Values of outward shift of the neighbours and maximum shift of a host atom for point defects in crystals that contain oxygen

For 12 point defects in crystals that contain oxygen, the table gives the outward shift of the neighbours and maximum shift of a host atom as calculated with PET-OMat-S in UPET.

| crystal | crystal structure | defect | mean outward shift of neighbours (Å) | max. shift of a host atom (Å) |
|---|---|---|---|---|
| FeBO3 | R-3c | O vacancy, cell of 39 atoms | 0.83 | 1.1 |
| NbVO4 | I4_1md | Nb vacancy, cell of 35 atoms | 0.20 | 0.4 |
| Hf2SiSnO8 | I-4m2 | Si vacancy, cell of 47 atoms | 0.34 | 0.4 |
| MoPbO4 | I4_1/a | Pb vacancy, cell of 23 atoms | 0.24 | 0.8 |
| CoPdO2 | R-3m | O vacancy, cell of 27 atoms | -0.07 | 0.2 |
| NaO | P-62m | Na vacancy (site 2 of 2), cell of 35 atoms | 0.18 | 0.2 |
| CaCrO4 | I4_1/amd | Cr-on-Ca antisite, cell of 36 atoms | -0.01 | 0.3 |
| InCuO2 | R-3m | Cu-on-In antisite, −2% biaxial strain in the (0001) plane, cell of 28 atoms | -0.07 | 0.1 |
| GaBO3 | R-3c | Ga-on-B antisite, cell of 40 atoms | 0.27 | 0.3 |
| Mg2SiO4 | spinel | Mg vacancy, cell of 27 atoms | 0.10 | 0.1 |
| BaSrTi2O6 | I4mm | Ti vacancy, cell of 29 atoms | 0.13 | 0.3 |
| CaSnO3 | R-3 | Ca vacancy, cell of 29 atoms | 0.17 | 0.2 |

The maximum shift of a host atom and the outward shift of the neighbours tend to increase together across the table. The tendency does not hold for the Cr-on-Ca antisite in CaCrO4 and the Na vacancy in NaO: the maximum shift of a host atom of the Cr-on-Ca antisite in CaCrO4 is larger (0.3 Å against 0.2 Å), but its outward shift of the neighbours, -0.01 Å, is smaller than that of the Na vacancy in NaO, 0.18 Å.